Table of densities of states near the Fermi level for crystals of three elements

Using GPAW and LDA, we calculated the densities of states near the Fermi level for 13 crystals of three elements, and the table shows the results. These calculations start from structures that had already been relaxed with another method, PBE+D3(BJ). The mean atomic mass is not a calculated result. It follows directly from each crystal's formula.

```json
[
  {"crystal": "HgPtSb3 (I4mm)", "mean atomic mass (u)": 152, "DOS within 0.2 eV of the Fermi level (states/eV per atom)": 0.54},
  {"crystal": "Pt2SnTe6 (P-3m1)", "mean atomic mass (u)": 142, "DOS within 0.2 eV of the Fermi level (states/eV per atom)": 0.49},
  {"crystal": "CdPtSb3 (I4mm)", "mean atomic mass (u)": 135, "DOS within 0.2 eV of the Fermi level (states/eV per atom)": 0.51},
  {"crystal": "ZnPtSb3 (I4mm)", "mean atomic mass (u)": 125, "DOS within 0.2 eV of the Fermi level (states/eV per atom)": 0.52},
  {"crystal": "TaBiSe4 (Cm)", "mean atomic mass (u)": 118, "DOS within 0.2 eV of the Fermi level (states/eV per atom)": 0.35},
  {"crystal": "CuSbTe2 (P-4m2)", "mean atomic mass (u)": 110, "DOS within 0.2 eV of the Fermi level (states/eV per atom)": 0.19},
  {"crystal": "HfSnSe4 (C2/m)", "mean atomic mass (u)": 102, "DOS within 0.2 eV of the Fermi level (states/eV per atom)": 0.27},
  {"crystal": "ZrTeSe (P3m1)", "mean atomic mass (u)": 99, "DOS within 0.2 eV of the Fermi level (states/eV per atom)": 0.27},
  {"crystal": "Sb4As3Br3 (C2/m)", "mean atomic mass (u)": 95, "DOS within 0.2 eV of the Fermi level (states/eV per atom)": 0.16},
  {"crystal": "CuSbS2 (Pmn2_1)", "mean atomic mass (u)": 62, "DOS within 0.2 eV of the Fermi level (states/eV per atom)": 0.10},
  {"crystal": "NbAsS4 (Cm)", "mean atomic mass (u)": 49, "DOS within 0.2 eV of the Fermi level (states/eV per atom)": 0.18},
  {"crystal": "Ti2SeS3 (P3m1)", "mean atomic mass (u)": 45, "DOS within 0.2 eV of the Fermi level (states/eV per atom)": 0.26},
  {"crystal": "GaAuH4 (Cmmm)", "mean atomic mass (u)": 45, "DOS within 0.2 eV of the Fermi level (states/eV per atom)": 0.04}
]
```

Look down the table and a trend appears: crystals whose mean atomic mass is higher usually have a density of states near the Fermi level that is higher. Not every crystal fits. Sb4As3Br3 has a mean atomic mass of 95 u and Ti2SeS3 one of 45 u, so the mean atomic mass of Sb4As3Br3 is higher. Yet the density of states near the Fermi level of Sb4As3Br3 is lower: 0.16 states/eV per atom against 0.26 states/eV per atom. Moving one element down its group gives ZnPtSb3 0.52 states/eV per atom, CdPtSb3 0.51 states/eV per atom, HgPtSb3 0.54 states/eV per atom. The density of states near the Fermi level neither rises nor falls all the way.